Calculated values (MACE-MPA-0, MACE) of the shear modulus and mean nearest-neighbour distance are listed for 16 crystals of space group P1 that contain selenium. The column of mean atomic mass is derived from the formula alone.

| crystal | shear modulus (GPa) | mean atomic mass (u) | mean nearest-neighbour distance (Å) |
|---|---|---|---|
| Na8TeSeO10 | 34.6 | 27.5 | 2.0787 |
| La8SeS7O4 | 31.2 | 73.9 | 2.6041 |
| La8Se3S5O4 | 30.2 | 78.6 | 2.6156 |
| Si3GeP4SeO | 27.4 | 37.6 | 2.1025 |
| Hf2Sn2SeS7 | 27.0 | 74.8 | 2.5647 |
| HfV3Se8 | 23.5 | 80.3 | 2.5541 |
| HfSnSe2S2 | 18.2 | 86.5 | 2.6114 |
| Mg3ZnHg2Se6 | 16.8 | 84.4 | 2.5732 |
| Mg4Se3S5 | 16.5 | 41.2 | 2.3518 |
| MgZnCd2Te2Se2 | 15.7 | 91.0 | 2.6169 |
| MgZnCd2Te3Se | 14.8 | 97.0 | 2.6443 |
| GaIn3Se3S3 | 14.6 | 74.7 | 2.5183 |
| GaAuGeTeSe3 | 14.5 | 100.5 | 2.4850 |
| GaAuGeTe3Se | 13.8 | 114.4 | 2.5708 |
| GaInAg2TeSe3 | 13.4 | 95.6 | 2.5690 |
| Cd2Pb2Te2SeS | 10.9 | 125.7 | 2.8241 |

The highest shear modulus belongs to Na8TeSeO10, at 34.6 GPa. The lowest belongs to Cd2Pb2Te2SeS, at 10.9 GPa. In most cases, the crystal with the higher shear modulus has the lower mean atomic mass. This does not hold for HfSnSe2S2 and GaIn3Se3S3. The shear modulus of HfSnSe2S2, 18.2 GPa, exceeds the 14.6 GPa of GaIn3Se3S3, but the mean atomic mass of HfSnSe2S2 is higher: 86.5 u against 74.7 u. Likewise, La8Se3S5O4 has a higher shear modulus than Mg4Se3S5 (30.2 GPa compared with 16.5 GPa), whereas its mean atomic mass is higher (78.6 u compared with 41.2 u). Average shear modulus of the 4 crystals that contain oxygen: 30.9 GPa. Of the others: 16.6 GPa.